# Calculated layer spacing and energy above the bulk of sheets that contain hydrogen

Calculations with MACE-MPA-0+D3(BJ) in MACE were carried out for 7 sheets that contain hydrogen, and the resulting layer spacing and energy above the bulk are tabulated below.

| crystal | form | layer spacing (Å) | energy above the bulk (J/m²) |
|---|---|---|---|
| AlHO2 | 4 layers | 5.987 | 1.09 |
| MgH2O2 | 5 layers | 4.676 | 0.47 |
| CdH2O2 | 4 layers | 4.657 | 0.47 |
| CaH2O2 | 2 layers | 4.769 | 0.41 |
| ZnCdH4O4 | 2 layers | 4.594 | 0.42 |
| MgZnH4O4 | 2 layers | 4.616 | 0.39 |
| Li3AuH4O4 | 2 layers | 5.381 | 1.14 |

If the crystals are compared pairwise, the one with the larger layer spacing mostly also has the higher energy above the bulk. If CaH2O2 is compared with CdH2O2, the tendency is seen to be reversed. The layer spacing of CaH2O2 (4.769 Å) is larger than that of CdH2O2 (4.657 Å), whereas its energy above the bulk (0.41 J/m²) is lower than that of CdH2O2 (0.47 J/m²). The largest layer spacing in the table is found for AlHO2, at 5.987 Å, and the smallest layer spacing for ZnCdH4O4, at 4.594 Å.